# Elastic constant C33 and elastic constant C11 of crystals that contain selenium, calculated values

The following table gives elastic constant C33 and elastic constant C11 for 20 crystals that contain selenium. The values were obtained from MACE-MPA-0 calculations performed with MACE 0.3.16.

```
crystal        structure  C33 (GPa)  C11 (GPa)
MgPbSeC              R3m       92.8      56.86
EuTlSeS              R3m       31.8      56.55
TiPbSeO2          P4/mmm      155.9     219.65
CdPb2Se3           P-3m1       70.9      69.08
Lu2Se2S            P-6m2      154.9     105.96
Nb2SeS             P-6m2      316.3     257.72
ZnHgSe2             P3m1       92.3      65.51
Sn2Pb3Se4S           R3m       61.0      72.04
Sc2Se2S            P-6m2      156.6      96.45
Mg2Zn2TeSe3          R3m       88.9      72.18
NaGaSe2            I-42d       24.0      60.74
Cd2Pb3Te4Se         R-3m       63.8      61.78
Hg3Te2Se            P3m1       66.0      61.37
Li2Pd3Se8S          R-3m       53.5      67.37
ZnSnSe2             R-3m       91.4      71.52
Zn4HgSeS4            R3m      117.4      96.03
Zn4Hg4TeSe3S4       P3m1      102.0      71.39
Hg5Se2S3             R3m       76.5      62.16
AlInCu2Se4         P-3m1      189.6      66.11
Mn6Zn2SeC         P4/mmm      221.4     244.13
```

As a rule, though not without exception, the crystals with a higher elastic constant C11 also show a higher elastic constant C33. Sn2Pb3Se4S and MgPbSeC run against this tendency. The elastic constant C11 of Sn2Pb3Se4S is higher (72.04 GPa against 56.86 GPa), yet its elastic constant C33 is lower (61.0 GPa against 92.8 GPa). Of all entries, the elastic constant C11 is highest for Nb2SeS, at 257.72 GPa, and lowest for EuTlSeS, at 56.55 GPa. Although their elastic constant C11 is almost equal, at 67.37 GPa for Li2Pd3Se8S and 66.11 GPa for AlInCu2Se4, the two differ markedly in elastic constant C33: 53.5 GPa against 189.6 GPa.